# Crystals that contain oxygen: net spin moment per atom, band gap, volume per atom and density

Below are the net spin moment per atom, band gap, volume per atom and density for 9 crystals that contain oxygen, calculated with PBEsol+U as implemented in SIESTA 5.4.2.

```
crystal,structure,net moment per atom (μB),band gap (eV),volume per atom (Å³),density (g/cm³)
Li6CoO4,P4_2/nmc,0.273,2.386,9.1,2.728
Li2MnO2,P-3m1,1.000,2.499,9.3,3.582
MnO,R-3m,0.000,1.704,11.0,5.356
V2ZnP4O14,P-1,0.191,1.401,11.4,3.575
CrNiO4,Pnma,0.333,2.043,11.6,4.185
V2CdP4O14,P-1,0.191,1.380,11.8,3.762
Sr2NiMoO6,I4/m,0.200,1.938,12.1,5.832
V2PbP4O14,P-1,0.191,1.537,12.2,4.244
NiSnBi2O6,R3,0.200,2.356,13.1,8.752
```

Crystals with a larger net spin moment per atom tend to have a larger band gap as well, though the trend is not strict. This does not hold for V2ZnP4O14 and MnO: the net spin moment per atom of V2ZnP4O14 is larger (0.191 μB compared with 0.000 μB), but its band gap is smaller, 1.401 eV against 1.704 eV. Of all the entries, Li2MnO2 shows the largest net spin moment per atom (1.000 μB) and MnO the smallest (0.000 μB).